**Computed density, mean nearest-neighbour distance and formation energy of crystals that contain niobium**

The table lists the density, mean nearest-neighbour distance and formation energy of 21 crystals that contain niobium, calculated with PBEsol in CP2K 2026.2. The calculations do not produce the mean atomic mass. The formula determines it.

```
crystal       structure  mean atomic mass (u)  density (g/cm³)  mean nearest-neighbour distance (Å)  formation energy (eV/atom)
BaNbAg2Sb4         P4mm                116.63             7.57                                 2.96                     -0.1693
NbCoIrRu           Pmmm                111.28            13.53                                 2.67                     -0.2891
Hf3Nb2Se10       I4/mmm                100.73             7.57                                 2.77                     -0.7221
Nb3Ag              P2/m                 96.65             9.17                                 2.70                      0.1474
Nb3Mo5             C2/m                 94.81             9.71                                 2.73                     -0.0818
Ta2NbCN2             Pm                 82.47            11.95                                 2.08                     -1.0744
HfNbSi4            Amm2                 63.96             6.89                                 2.54                     -0.5706
Nb2MoSi4Ge2          Cm                 59.93             6.70                                 2.66                     -0.4591
Nb4BP2C           P-3m1                 57.05             6.89                                 2.33                     -0.9125
TiNbSi2Ge2         F222                 57.03             6.22                                 2.59                     -0.5018
La2TaNbO8            P2                 56.64             6.89                                 2.00                     -3.2554
Nb7MoN8            Pmmm                 53.65             8.42                                 2.19                     -1.0936
HfTi2Nb2N5          R3m                 53.01             8.61                                 2.16                     -1.7199
TiNb7N8            Pmmm                 50.64             8.01                                 2.17                     -1.3166
Ba2SrCaNb2O9      P-3m1                 48.81             5.27                                 2.16                     -2.9141
K2TaNbO6           Amm2                 44.80             5.86                                 2.11                     -2.7001
NbO2             rutile                 41.63             5.85                                 2.02                     -2.5532
YNbO4              P2_1                 40.97             5.72                                 2.02                     -3.1755
NbV2N3              P-6                 39.47             6.56                                 1.95                     -1.2313
NbAsO5           P4/nmm                 35.40             4.49                                 1.73                     -1.8005
Ca2TiNbO6        P4/mmm                 31.69             4.32                                 2.10                     -3.0315
```

In general, where the density is higher, the mean atomic mass is higher too. HfTi2Nb2N5 and HfNbSi4 go the other way. HfTi2Nb2N5 has the higher density, 8.61 g/cm³ against 6.89 g/cm³, and still its mean atomic mass is lower, 53.01 u against 63.96 u. With a volume per atom of 15.40 Å³ against 10.22 Å³, the atoms of HfNbSi4 take up more room than those of HfTi2Nb2N5. This makes HfNbSi4 less dense despite its heavier atoms, since density is mean atomic mass over volume per atom. The 7 crystals that contain oxygen have a mean density of 5.49 g/cm³, the others 8.41 g/cm³. NbCoIrRu tops the table in density with 13.53 g/cm³. Ca2TiNbO6 sits at the bottom with 4.32 g/cm³.